# Electronic permittivity, minimum direct gap, static permittivity and lattice parameter a of crystals of space group P-43m that contain sulfur

Calculated values only: electronic permittivity, minimum direct gap, static permittivity and lattice parameter a of 8 crystals of space group P-43m that contain sulfur, obtained with Quantum ESPRESSO at the PBEsol level.

| crystal | electronic relative permittivity | minimum direct gap (eV) | static relative permittivity | a (Å) |
|---|---|---|---|---|
| Mg3CdS4 | 4.598 | 2.60 | 7.29 | 5.69 |
| VCu3S4 | 7.582 | 1.42 | 7.93 | 5.31 |
| Li3NbS4 | 3.135 | 3.07 | 4.06 | 6.01 |
| TaCu3S4 | 6.552 | 2.28 | 6.79 | 5.42 |
| Zn4SeS3 | 6.410 | 1.79 | 9.33 | 5.42 |
| Cs4SeS4 | 4.409 | 1.59 | 13.39 | 6.90 |
| Be4SeS3 | 5.585 | 2.43 | 7.45 | 4.91 |
| NbCu3S4 | 6.860 | 2.09 | 7.11 | 5.41 |

Broadly, where the electronic permittivity is higher, the lattice parameter a is smaller. Not every pair fits. TaCu3S4 has 6.552 for the electronic permittivity and Be4SeS3 has 5.585, but the lattice parameter a of TaCu3S4 (5.42 Å) is larger than that of Be4SeS3 (4.91 Å). Going down the group, with one element exchanged at each step, the lattice parameter a rises every time: VCu3S4 5.31 Å, NbCu3S4 5.41 Å, TaCu3S4 5.42 Å. Between Be4SeS3 (4.91 Å) and Cs4SeS4 (6.90 Å) lies the whole spread of lattice parameter a in this table.